Below are 16 crystals that contain germanium with their minimum direct gaps, calculated with r2SCAN using VASP. All structures had been relaxed with LDA before these calculations. Mean atomic masses were taken from the formulas rather than calculated.

| crystal | structure | minimum direct gap (eV) | mean atomic mass (u) |
|---|---|---|---|
| ZrHfSiGeO8 | I-4m2 | 5.77 | 41.54 |
| Mg2SiGeN4 | Pc | 4.46 | 25.67 |
| MgGeN2 | Pna2_1 | 3.55 | 31.24 |
| MgGe2O4 | Imma | 2.56 | 33.37 |
| TaAlGe2O6 | Fm-3m | 2.37 | 44.92 |
| HfGeO4 | Cmmm | 2.36 | 52.52 |
| Ge3SnO8 | C2/m | 2.23 | 38.72 |
| Ge5SnN8 | R-3m | 2.04 | 42.42 |
| ZrHfGe2O6 | P4/mmm | 1.83 | 51.10 |
| KGe3P3 | Pmc2_1 | 1.67 | 49.99 |
| YNbSiGeS8 | I-4m2 | 1.14 | 44.92 |
| MgIn2GeO6 | P-6m2 | 0.70 | 42.26 |
| Sc2GeTe2Se2 | Imm2 | 0.53 | 82.24 |
| Sc2GeTe3Se | Imm2 | 0.49 | 89.19 |
| SiGe2Sn | Cm | 0.41 | 73.01 |
| RuGe | P2_13 | 0.32 | 86.85 |

As a rule, a higher mean atomic mass comes with a smaller minimum direct gap here, with some exceptions. The tendency does not hold for HfGeO4 and MgIn2GeO6. With 52.52 u, HfGeO4 has a higher mean atomic mass than MgIn2GeO6 (42.26 u), while its minimum direct gap, 2.36 eV, is larger than that of MgIn2GeO6 (0.70 eV). The mean minimum direct gap is 3.35 eV among the 3 crystals that contain nitrogen and 1.72 eV among the others.